### Results for crystals of space group P31m that contain sulfur: band gap and lattice parameter a

We calculated the band gap and lattice parameter a of 14 crystals of space group P31m that contain sulfur with r2SCAN, using VASP, and collect the results here.

| crystal | band gap (eV) | a (Å) |
|---|---|---|
| Zn3SiGe2C3S3 | 1.81 | 5.8461 |
| Al2GaAg3S6 | 1.88 | 6.1176 |
| ZnBe5Cd3Hg3S12 | 1.20 | 6.5567 |
| Zn6TeS5 | 2.31 | 6.7363 |
| MgZn3Cd2S6 | 2.35 | 6.8288 |
| MgCd5S6 | 1.97 | 7.1701 |
| Zn6Te5S | 1.60 | 7.3228 |
| Cd6TeS5 | 1.39 | 7.3456 |
| Cd12Te2SeS9 | 0.63 | 7.3689 |
| Hg6TeS5 | 0.00 | 7.3970 |
| Mg5Cd6HgTe6S6 | 0.88 | 7.5522 |
| MgCd6Hg5Te6S6 | 0.00 | 7.6219 |
| ZnHg8Te6S3 | 0.00 | 7.7372 |
| Cd3Te2S | 0.81 | 7.7437 |

The lattice parameter a spans from 5.8461 Å for Zn3SiGe2C3S3 to 7.7437 Å for Cd3Te2S. The band gap and the lattice parameter a tend to move in opposite directions, so a larger band gap usually comes with a smaller lattice parameter a. The trend does not hold for MgZn3Cd2S6 and Zn3SiGe2C3S3. With 2.35 eV against 1.81 eV, MgZn3Cd2S6 has the larger band gap, and still its lattice parameter a, at 6.8288 Å, is larger than that of Zn3SiGe2C3S3, at 5.8461 Å. Along Zn6TeS5 6.7363 Å, Cd6TeS5 7.3456 Å, Hg6TeS5 7.3970 Å, where one element moves down its group and the rest stays the same, the lattice parameter a goes up at every step. Crystals that contain tellurium, 9 in this table, average 7.4251 Å in lattice parameter a, while the others average 6.5039 Å.